Films with (010) faces that contain iridium: surface energy and mean nearest-neighbour distance

Calculated values of surface energy and mean nearest-neighbour distance for 11 films with (010) faces that contain iridium follow. Method: PET-OMat-S. Program: UPET.

```
crystal          crystal structure    film  surface energy (J/m²)  mean nearest-neighbour distance (Å)
Ir5Ru(010)                    C2/m  16.2 Å                  2.852                                2.661
CoIr2Ru(010)                    Cm   5.4 Å                  2.841                                2.494
Pd2Ir(010)                    Cmmm   5.8 Å                  2.261                                2.703
MnIrSi(010)                   Pnma   7.7 Å                  2.216                                2.441
Ti2AlCo2Ir(010)               Amm2   5.6 Å                  2.058                                2.458
NbIrGe(010)                   Pnma   3.9 Å                  1.749                                2.540
HfIrSi2(010)                Pmn2_1  11.5 Å                  1.738                                2.519
PtIrSiGe(010)               P2_1/m   5.4 Å                  1.492                                2.395
TiIrSi2(010)                P2_1/m   6.0 Å                  1.379                                2.429
TiIr2WO8(010)                 Immm   9.7 Å                  1.196                                1.959
NiIrGe2(010)                P2_1/m   3.6 Å                  0.973                                2.388
```

Crystals with a larger mean nearest-neighbour distance mostly have a higher surface energy. The tendency fails for HfIrSi2(010) compared with MnIrSi(010): mean nearest-neighbour distance 2.519 Å against 2.441 Å, yet surface energy 1.738 J/m² against 2.216 J/m², so its surface energy is lower despite its larger mean nearest-neighbour distance. Pd2Ir(010) has the largest mean nearest-neighbour distance in the table (2.703 Å), TiIr2WO8(010) the smallest mean nearest-neighbour distance (1.959 Å).